Using HSEsol as implemented in the unnamed plane-wave code, we computed the band gaps of 11 crystals of space group Fm-3m. The table below summarizes these values. The calculations start from structures that had already been relaxed with PBEsol. The mean atomic mass is included for reference and is obtained from the formula alone, not from the calculations.

| crystal | mean atomic mass (u) | band gap (eV) |
|---|---|---|
| Cs2OsBr6 | 103.9 | 0.0 |
| Tl2OsBr6 | 119.8 | 0.0 |
| Ba2HfTiSe6 | 97.5 | 0.2 |
| La2HfFeS6 | 70.5 | 1.4 |
| Cs2SnBr6 | 96.0 | 2.3 |
| Ba2ZrTiO6 | 51.0 | 3.9 |
| Ba2ZrPbO6 | 66.9 | 3.9 |
| Cs2SnCl6 | 66.4 | 3.9 |
| Ba2HfTiO6 | 59.7 | 3.9 |
| Ba2ScNbO6 | 50.9 | 4.2 |
| Ba2ZrHfO6 | 64.0 | 4.9 |

Of the entries, 5 crystals contain oxygen, and their mean band gap is 4.2 eV, whereas the remaining crystals average 1.3 eV. In general, the mean atomic mass is lower where the band gap is larger, although the trend is not strict. The trend does not hold for Ba2ZrHfO6 and Ba2ZrTiO6. Although the band gap of Ba2ZrHfO6, 4.9 eV, is larger than that of Ba2ZrTiO6, 3.9 eV, its mean atomic mass is higher, at 64.0 u against 51.0 u.